**Band gap on the k-point mesh, maximum atomic spin moment and formation energy for a set of crystals that contain oxygen**

The table below lists the band gap on the k-point mesh, maximum atomic spin moment and formation energy of 9 crystals that contain oxygen, calculated with PBE+U in VASP. Zero stands for any gap under 0.1 eV. The mean atomic mass is taken from the formula of each crystal, not from the calculations.

```json
[
  {"crystal": "Cr4Co3O6F6 (I-43m)", "gap on the k-point mesh (eV)": 1.62, "mean atomic mass (u)": 31.30, "max. spin moment of an atom (μB)": 3.11, "formation energy (eV/atom)": -1.92},
  {"crystal": "Rb3Ti7VO17 (Cm)", "gap on the k-point mesh (eV)": 1.37, "mean atomic mass (u)": 32.66, "max. spin moment of an atom (μB)": 1.85, "formation energy (eV/atom)": -3.21},
  {"crystal": "V4Sb2O11 (C2/m)", "gap on the k-point mesh (eV)": 0.00, "mean atomic mass (u)": 36.66, "max. spin moment of an atom (μB)": 1.15, "formation energy (eV/atom)": -2.20},
  {"crystal": "Rb3LiMnO4 (C2/c)", "gap on the k-point mesh (eV)": 0.00, "mean atomic mass (u)": 42.48, "max. spin moment of an atom (μB)": 3.77, "formation energy (eV/atom)": -1.67},
  {"crystal": "Ca3MnOs2O9 (Cmcm)", "gap on the k-point mesh (eV)": 0.31, "mean atomic mass (u)": 46.64, "max. spin moment of an atom (μB)": 4.41, "formation energy (eV/atom)": -2.27},
  {"crystal": "Ba5Nb2V2O15 (P-3m1)", "gap on the k-point mesh (eV)": 2.56, "mean atomic mass (u)": 50.60, "max. spin moment of an atom (μB)": 0.00, "formation energy (eV/atom)": -3.10},
  {"crystal": "La4Fe3O10 (I4/mmm)", "gap on the k-point mesh (eV)": 0.00, "mean atomic mass (u)": 51.95, "max. spin moment of an atom (μB)": 4.18, "formation energy (eV/atom)": -2.87},
  {"crystal": "Ba4La2Fe7O15 (Cmmm)", "gap on the k-point mesh (eV)": 0.00, "mean atomic mass (u)": 52.07, "max. spin moment of an atom (μB)": 4.09, "formation energy (eV/atom)": -2.38},
  {"crystal": "TlNi3O4 (I4/m)", "gap on the k-point mesh (eV)": 0.58, "mean atomic mass (u)": 55.56, "max. spin moment of an atom (μB)": 1.71, "formation energy (eV/atom)": -0.80}
]
```

No clear connection between the band gap on the k-point mesh and the formation energy can be seen among these crystals.